A survey of crystals that contain silicon by calculated density and volume per atom

For 9 crystals that contain silicon, the density and volume per atom listed here were calculated with LDA, using CP2K 2026.2. The mean atomic mass is given by the chemical formula alone and was not calculated.

\begin{tabular}{lrrr}
\hline
crystal & density (g/cm³) & volume per atom (Å³) & mean atomic mass (u) \\
\hline
SiGe7 (Pmm2) & 5.18 & 21.51 & 67.1 \\
LaCu2Si2 (I4/mmm) & 6.56 & 16.32 & 64.4 \\
Si7Sn (R3m) & 3.11 & 21.03 & 39.4 \\
Co3NiSi8 (R-3m) & 5.19 & 12.27 & 38.3 \\
CoNi3Si8 (R-3m) & 5.11 & 12.45 & 38.3 \\
V5SiB2 (I4/mcm) & 5.93 & 10.65 & 38.1 \\
Si2SnC3 (P3m1) & 4.97 & 11.74 & 35.2 \\
Si3C2 (R-3m) & 3.19 & 11.26 & 21.7 \\
SiC (P6\_3/mmc) & 2.08 & 15.97 & 20.0 \\
\hline
\end{tabular}

Where the mean atomic mass is higher, the volume per atom is usually larger too. One exception is V5SiB2: its mean atomic mass is higher than that of SiC (38.1 u against 20.0 u), yet its volume per atom, 10.65 Å³, is smaller than that of SiC, 15.97 Å³.